The data set covers 10 sheets that contain tellurium. For each of them it gives the energy above the bulk and band gap, calculated with rVV10 using VASP 6.6.1.

| crystal | form | energy above the bulk (J/m²) | band gap (eV) |
|---|---|---|---|
| GaGeSbTe4 | 2 layers | 0.53 | 0.00 |
| ScBiSb2Te6 | 2 layers | 0.44 | 0.45 |
| GeBiTe3 | 4 layers | 0.38 | 0.18 |
| Sn4TeS7 | single layer | 0.36 | 0.70 |
| Cr2SiGeTe6 | single layer | 0.38 | 0.40 |
| GeSnSb4Te8 | 2 layers | 0.49 | 0.00 |
| B2TeC | single layer | 0.64 | 0.00 |
| VNi3Te8 | 2 layers | 0.61 | 0.00 |
| CrSiTe3 | 2 layers | 0.39 | 0.54 |
| MoTe2 | 2 layers | 0.46 | 0.92 |

A larger band gap usually comes with a lower energy above the bulk in this table, with some exceptions. Not every pair follows this. MoTe2 has a larger band gap than GeBiTe3, 0.92 eV against 0.18 eV, yet its energy above the bulk is higher: 0.46 J/m² against 0.38 J/m². At the top end of the energy above the bulk range stands B2TeC with 0.64 J/m². The bottom end is Sn4TeS7 with 0.36 J/m².